# Elastic constant C13 and elastic constant C33 in crystals that contain titanium, calculated values

Below are 10 crystals that contain titanium. For each, the table gives elastic constant C13 and elastic constant C33 as calculated with PET-OMat-S in UPET.

| crystal | structure | C13 (GPa) | C33 (GPa) |
|---|---|---|---|
| TiTa2Nb2N5 | R-3m | 258 | 350.01 |
| TiMoCN | P3m1 | 154 | 646.90 |
| Ti2Nb3N5 | I4/mmm | 139 | 516.72 |
| TiRuPb2O6 | P4/mmm | 114 | 270.92 |
| Ti2CoCu | P4/nmm | 109 | 187.89 |
| TiMnP2 | P-3m1 | 104 | 268.21 |
| Ti2Ni3S2 | R-3m | 102 | 259.28 |
| Ti2Al9W | P4/mmm | 86 | 157.91 |
| TiAlBi2O6 | R3 | 65 | 124.35 |
| TiCuSn2O6 | R3 | 40 | 127.19 |

TiMoCN has the highest elastic constant C33 in the table, 646.90 GPa. TiAlBi2O6 has the lowest elastic constant C33, 124.35 GPa. A higher elastic constant C13 mostly goes with a higher elastic constant C33 in this table. An example that breaks the trend is TiTa2Nb2N5, whose elastic constant C13 of 258 GPa is higher than the 154 GPa of TiMoCN, but whose elastic constant C33 of 350.01 GPa is lower than the 646.90 GPa of TiMoCN.